# Computed minimum direct gap and ionisation energy for sheets that contain chlorine

Calculated values of minimum direct gap and ionisation energy are given below for 18 sheets that contain chlorine. All calculations were performed with HSE06@PBE in GPAW 26.7.0. Before these calculations, the structures were relaxed with PBE+D3(BJ).

```
crystal              form  minimum direct gap (eV)  ionisation energy (eV)
YCl3             2 layers                     6.42                     9.3
MgCl2        single layer                     7.43                     9.2
CaMgCl4          2 layers                     6.89                     9.1
MgZnCl4          4 layers                     5.98                     8.9
CdCl2            5 layers                     4.87                     8.9
AlCl3        single layer                     7.04                     8.9
ZnCl2            4 layers                     5.79                     8.9
ZnCd2Cl6     single layer                     5.37                     8.9
NaNbCl6          2 layers                     3.91                     8.6
BeCl2            4 layers                     7.65                     8.5
BiClO            2 layers                     4.31                     8.2
Cd3HgBr3Cl5  single layer                     3.88                     8.2
Bi2BrClO2    single layer                     3.61                     8.0
CdBiClO2         2 layers                     4.11                     7.9
PdPtCl4          2 layers                     2.50                     7.4
Re3Se4Cl     single layer                     2.10                     6.7
Ga2Te2ICl        2 layers                     2.55                     6.2
ZrCl2        single layer                     2.22                     4.1
```

- The ionisation energy ranges from 4.1 eV for ZrCl2 to 9.3 eV for YCl3.
- Crystals with a higher ionisation energy mostly have a larger minimum direct gap as well.
- Not all crystals follow this pattern. For YCl3, the ionisation energy is 9.3 eV and thus higher than the 8.5 eV of BeCl2, while the minimum direct gap of YCl3 (6.42 eV) is smaller than that of BeCl2 (7.65 eV).
- Values of minimum direct gap of 3.91 eV for NaNbCl6 and 7.65 eV for BeCl2 are found, despite nearly equal values of ionisation energy of 8.6 eV and 8.5 eV.